# Effective electron mass, band gap and effective hole mass of crystals that contain germanium

For 11 crystals that contain germanium, the effective electron mass, band gap and effective hole mass were calculated with PBE using GPAW, and the results are given below. Geometries were taken from a prior relaxation with rev-vdW-DF2. The column of mean atomic mass is derived from the formula alone and involves no calculation.

```
crystal,electron mass (mₑ),band gap (eV),hole mass (mₑ),mean atomic mass (u)
Ge2As2Te5 (P-3m1),0.08,0.315,0.07,103.68
ScGe2SbTe5 (P3m1),0.26,0.409,0.13,105.55
Ge2Sn2Se3S (Pm),0.21,0.580,0.25,81.46
Ge6Sn2Se5S3 (Pm),0.26,0.761,0.34,72.76
Ge3SnSe2S2 (Pm),0.22,0.758,0.40,69.83
Ge2SeS (P2_1/m),0.26,0.931,0.48,64.07
MnGeP2Se6 (C2),1.32,0.455,0.69,66.33
ZnGeO2 (Cmc2_1),0.35,1.318,0.71,42.50
Ge2NF (Pmn2_1),0.27,0.627,0.72,44.57
GeSnS2 (Pmc2_1),0.33,0.890,0.73,63.86
GeSnO2 (Cmc2_1),0.44,1.470,0.99,55.83
```

The largest effective hole mass in the table belongs to GeSnO2, at 0.99 mₑ, and the smallest to Ge2As2Te5, at 0.07 mₑ. Where the mean atomic mass is higher, the effective hole mass is mostly smaller. GeSnS2 departs from this pattern relative to ZnGeO2. Its mean atomic mass is higher, 63.86 u against 42.50 u, while its effective hole mass is larger, 0.73 mₑ against 0.71 mₑ.